PBE calculations in the unnamed plane-wave code supplied the band gaps of the 6 crystals of space group Fm-3m in the following table. The column of mean atomic mass derives from the formula alone, not from the calculations.

\begin{tabular}{lrr}
\hline
crystal & mean atomic mass (u) & band gap (eV) \\
\hline
Mg8O7 & 20.4 & 2.4 \\
Be2C & 10.0 & 1.2 \\
Li3Sb & 35.6 & 0.8 \\
Si4B & 24.6 & 0.0 \\
MnSn3 & 102.8 & 0.0 \\
Pt6IrGe & 179.4 & 0.0 \\
\hline
\end{tabular}

Sorting the table by band gap shows the mean atomic mass decreasing for the most part. Mg8O7 and Be2C do not fit the pattern. With 2.4 eV, Mg8O7 has a larger band gap than Be2C with 1.2 eV, yet the mean atomic mass of Mg8O7 (20.4 u) is higher than that of Be2C (10.0 u).